The table below lists the formation energy, effective hole mass and mean nearest-neighbour distance of 10 crystals that contain tin, all calculated with PBE+D3(BJ) in VASP.

```
crystal     structure  formation energy (eV/atom)  hole mass (mₑ)  mean nearest-neighbour distance (Å)
SnPbO2           P4mm                       −1.28           1.996                                 2.26
Mg2CdSn3O6       P4mm                       −1.53           1.199                                 2.13
MgSnO2             Cm                       −1.91           0.981                                 2.05
SnO            Cmc2_1                       −1.24           0.910                                 2.17
HfSn2S6         P-3m1                       −0.92           0.845                                 2.57
ZnSn3O4          Amm2                       −1.27           0.782                                 2.11
SnSeS              P1                       −0.44           0.648                                 2.63
GeSn3Se3S5         Pm                       −0.39           0.639                                 2.56
Hf2Sn2SeS7       P3m1                       −1.08           0.538                                 2.57
Sn5Se3S7           Cm                       −0.48           0.515                                 2.61
```

Of all the crystals in the table, SnSeS shows the largest mean nearest-neighbour distance (2.63 Å) and MgSnO2 the smallest (2.05 Å). The formation energy and the mean nearest-neighbour distance tend to rise together: where the formation energy is higher, the mean nearest-neighbour distance is mostly larger too. This is not without exceptions. GeSn3Se3S5, whose formation energy of −0.39 eV/atom is higher than that of Sn5Se3S7 (−0.48 eV/atom), has a mean nearest-neighbour distance of 2.56 Å, which is smaller than the 2.61 Å of Sn5Se3S7.